### Maximum lasting d-shell moment and quasiparticle mass enhancement for a set of crystals of space group Cmmm

For 9 crystals of space group Cmmm, the table gives maximum lasting d-shell moment and quasiparticle mass enhancement. The values come from PBEsol+DMFT calculations that I run in w2dynamics 1.1.5 on the bands of Quantum ESPRESSO 7.5. The structures come from an earlier relaxation with PBEsol, not with the method used here. The DMFT results are for the paramagnetic state at 600 K. I include the mean atomic mass for comparison, but it comes straight from the formula, not from the calculations.

```
crystal,max. lasting moment of a d shell (μB),mean atomic mass (u),mass enhancement
AuPd3,0.119,129.06,1.2
CdCo6Hg2Si3,0.193,79.29,1.5
Al3Pd5,0.015,76.63,1.0
Zn2CdCo6Si3,0.164,56.75,1.4
CdCo6Cu2Si3,0.211,56.45,1.5
Cr5Co,0.851,53.15,2.0
Li2CdCo6Si3,0.162,47.01,1.5
NbGe3O8,0.197,36.57,1.2
TiVO4,0.888,27.13,3.1
```

Crystals with a larger quasiparticle mass enhancement mostly have a larger maximum lasting d-shell moment as well, though not without exception. Compare Li2CdCo6Si3 with NbGe3O8. The quasiparticle mass enhancement is 1.5 for Li2CdCo6Si3 and 1.2 for NbGe3O8. The maximum lasting d-shell moment is 0.162 μB and 0.197 μB. So Li2CdCo6Si3 has the larger quasiparticle mass enhancement and yet the smaller maximum lasting d-shell moment. Of all the crystals here, TiVO4 comes out with the largest quasiparticle mass enhancement (3.1), while Al3Pd5 has the smallest (1.0).